A table of crystals of space group Fmmm that contain silicon with their formation energy and density of states near the Fermi level

We calculated the formation energy and density of states near the Fermi level of 8 crystals of space group Fmmm that contain silicon with PBE in CP2K 2026.2, and the table collects the results. The mean atomic mass needs no calculation beyond the formula itself.

```
crystal,formation energy (eV/atom),DOS within 0.2 eV of the Fermi level (states/eV per atom),mean atomic mass (u)
HfTaSi,-0.663,0.56,129
W2Si3,0.289,0.49,90
VW2Si4Ge2,-0.233,0.34,75
W2MoSi6,-0.347,0.08,70
VW2Si6,-0.330,0.31,65
Ta2VSi6,-0.359,0.34,65
VMo2Si6,-0.442,0.35,46
Ti2VSi6,-0.344,0.65,35
```

Among these crystals, W2MoSi6 has the lowest density of states near the Fermi level, 0.08 states/eV per atom, while that of Ti2VSi6 is highest, 0.65 states/eV per atom. Sorting the crystals by density of states near the Fermi level gives no clear pattern in their formation energy. The 4 crystals that contain tungsten have a mean density of states near the Fermi level of 0.30 states/eV per atom, the others one of 0.48 states/eV per atom.